## Computed volume per atom and effective electron mass of selected crystals of three elements

The table lists the volume per atom and effective electron mass of 8 crystals of three elements, calculated with WC in SIESTA 5.4.2. The mean atomic mass is not a calculated result but follows directly from the chemical formula.

```
crystal           mean atomic mass (u)  volume per atom (Å³)  electron mass (mₑ)
K2SnCl6 (Fm-3m)                     46                26.667                0.41
InTl2I3 (Cmmm)                     151                35.449                0.27
Ga2HgS4 (I-4)                       67                22.524                0.19
Zn3MoN4 (P2_1)                      44                12.360                0.91
LiLuF4 (I4_1/a)                     43                11.570                0.55
GaCuO2 (R-3m)                       41                10.992                0.45
MgSn3O4 (P2_1/m)                    56                15.624                0.33
CuAsS2 (P3m1)                       51                18.106                0.14
```

The largest effective electron mass in the table is found for Zn3MoN4, with 0.91 mₑ. The smallest effective electron mass is that of CuAsS2, with 0.14 mₑ. For most pairs of crystals in the table, the one with the larger effective electron mass has the lower mean atomic mass. Compared with CuAsS2, InTl2I3 has a larger effective electron mass (0.27 mₑ against 0.14 mₑ) and nevertheless a higher mean atomic mass (151 u against 51 u).